Calculations with CHGNet 0.3.0 in the chgnet package supplied the transverse speed of sound and volume per atom shown below for 15 crystals that contain tungsten.

| crystal | structure | transverse speed of sound (km/s) | volume per atom (Å³) |
|---|---|---|---|
| GaCuW2O8 | P2 | 2.3 | 11.3 |
| GaInCu2W4O16 | C2 | 2.1 | 11.8 |
| WN | wurtzite | 1.7 | 11.9 |
| NaTiAgWO6 | R3 | 2.4 | 11.9 |
| Zr3WO8 | P1 | 2.6 | 12.3 |
| MgCdW2O8 | P2 | 2.1 | 12.4 |
| HfWO5 | Pmma | 3.2 | 13.0 |
| CrWO6 | Fm-3m | 3.5 | 13.2 |
| WSn3O8 | P2 | 2.1 | 13.2 |
| TiWO5 | Pmn2_1 | 2.8 | 13.5 |
| WMo3O12 | Im-3m | 4.5 | 14.3 |
| WSn3Pb3O12 | R3 | 2.2 | 14.4 |
| NbW2 | Fmmm | 1.8 | 16.8 |
| WSi3Pb3O12 | R3 | 1.2 | 17.1 |
| Ti3WPb3O12 | R3 | 1.1 | 18.4 |

Sorting the crystals by volume per atom leaves the transverse speed of sound without any clear pattern. Of the crystals listed, Ti3WPb3O12 has the largest volume per atom, at 18.4 Å³, and GaCuW2O8 the smallest, at 11.3 Å³. WMo3O12 and WSn3Pb3O12 have almost the same volume per atom (14.3 Å³ and 14.4 Å³), but their transverse speeds of sound differ clearly: 4.5 km/s against 2.2 km/s. Crystals that contain lead, 3 in number, show a mean volume per atom of 16.6 Å³, compared with 13.0 Å³ for the rest.